# The maximum atomic spin moment and degree of spin polarisation near the Fermi level of crystals that contain lead

Calculations with PBEsol, carried out in GPAW 26.7.0, provide the maximum atomic spin moment and degree of spin polarisation near the Fermi level of the 19 crystals that contain lead listed in the table below. The crystal structures used in these calculations had previously been relaxed with PBE. Whereas the other quantities were calculated, the mean atomic mass is fixed by the chemical formula.

| crystal | mean atomic mass (u) | max. spin moment of an atom (μB) | degree of spin polarisation (%) |
|---|---|---|---|
| Co2PbCO (Fmmm) | 70.6 | 0.1 | 0 |
| TaRuPb2O6 (Fm-3m) | 79.2 | 0.4 | 33 |
| Mn2CdFe4Pb (R-3m) | 81.6 | 2.6 | 41 |
| Ru4SiPb (P-6m2) | 106.6 | 0.5 | 24 |
| Cr3Fe3Pb2 (P-6m2) | 92.2 | 2.3 | 16 |
| Mn2Al2GaPb (P4mm) | 73.5 | 2.1 | 17 |
| NbFePb2O6 (Amm2) | 65.9 | 3.6 | 59 |
| CaRu2PbO6 (I-42m) | 54.5 | 1.0 | 32 |
| CoAg2Pb (Heusler) | 120.5 | 1.6 | 78 |
| Mn2GaAg4Pb (R-3m) | 102.3 | 3.9 | 21 |
| Fe3Pb (Fm-3m) | 93.7 | 2.6 | 50 |
| TaFePb2O6 (Pmm2) | 74.7 | 3.6 | 56 |
| Ba2RuPbO6 (C2/m) | 67.9 | 1.0 | 8 |
| NbRuPb2O6 (P4/mmm) | 70.4 | 0.7 | 33 |
| Mn6GePb (P4/mmm) | 76.2 | 2.4 | 28 |
| CaFe2PbO6 (P4/mmm) | 45.5 | 2.9 | 24 |
| ZrFePb2O6 (Fm-3m) | 65.7 | 1.6 | 100 |
| CaTiBePb2 (P4/nmm) | 102.3 | 0.8 | 15 |
| Mn2PbSb (P-6m2) | 109.7 | 3.2 | 8 |

No clear connection between the maximum atomic spin moment and the degree of spin polarisation near the Fermi level can be discerned in these data. The largest maximum atomic spin moment in the table belongs to Mn2GaAg4Pb, at 3.9 μB, while the smallest is that of Co2PbCO, at 0.1 μB. The 5 crystals that contain ruthenium have a mean maximum atomic spin moment of 0.7 μB, against 2.4 μB for the remaining crystals.